### Films that contain phosphorus, ionisation energy and band gap

Data: ionisation energy and band gap of 8 films that contain phosphorus, each value calculated in GPAW with HSE06@PBE. The crystal structures had been relaxed with PBEsol beforehand.

| crystal | crystal structure | film | ionisation energy (eV) | band gap (eV) |
|---|---|---|---|---|
| K4HgP2(11-20) | R-3m | 8.4 Å | 3.1 | 1.0 |
| Al2GaAs2P(11-20) | P3m1 | 7.9 Å | 5.8 | 1.8 |
| BaCdPF(100) | P4/nmm | 8.6 Å | 4.1 | 1.8 |
| Al3Ga2As3P2(010) | Cm | 7.9 Å | 5.8 | 1.9 |
| AlGa2P3(11-20) | P3m1 | 7.7 Å | 5.9 | 1.9 |
| Li3AgPCl(11-20) | R3m | 3.5 Å | 3.9 | 2.0 |
| Al2GaP3(100) | Imm2 | 3.9 Å | 6.4 | 3.0 |
| Mg2P2O7(110) | C2/m | 15.0 Å | 8.7 | 6.8 |

Highest value of ionisation energy: Mg2P2O7(110), 8.7 eV. Lowest value: K4HgP2(11-20), 3.1 eV. The band gap and the ionisation energy tend to rise together. Li3AgPCl(11-20) and Al2GaAs2P(11-20) run against this tendency. Li3AgPCl(11-20) has the larger band gap, 2.0 eV against 1.8 eV, but its ionisation energy, 3.9 eV, is lower than the 5.8 eV of Al2GaAs2P(11-20).